For 9 films that contain copper, the table shows the surface energy and mean nearest-neighbour distance. These were obtained from PET-OMat-S calculations in UPET 0.3.1.

```
crystal        crystal structure    film  surface energy (J/m²)  mean nearest-neighbour distance (Å)
MgCuO3(0001)                 R-3  18.2 Å                  0.724                                1.948
ZnCuS4(001)               P2_1/c   5.9 Å                  0.123                                2.182
ZnCu5(10-10)               P-3m1   4.4 Å                  1.383                                2.480
CuW(100)                  P4/nmm   6.4 Å                  2.361                                2.483
NiCu5(010)                  C2/m  11.3 Å                  1.753                                2.494
Cu2Ag(10-10)               P-3m1  11.7 Å                  0.998                                2.543
TaAlCu2(110)              P4/mmm   4.0 Å                  1.633                                2.551
CuSn4(110)                  Ccce  11.3 Å                  0.407                                2.701
ScInCu(11-20)           P6_3/mmc   4.5 Å                  1.154                                2.784
```

The surface energy of CuW(100) is 2.361 J/m², the highest in the table. The surface energy of ZnCuS4(001) is 0.123 J/m², the lowest. For these crystals, the surface energy and the mean nearest-neighbour distance appear unrelated.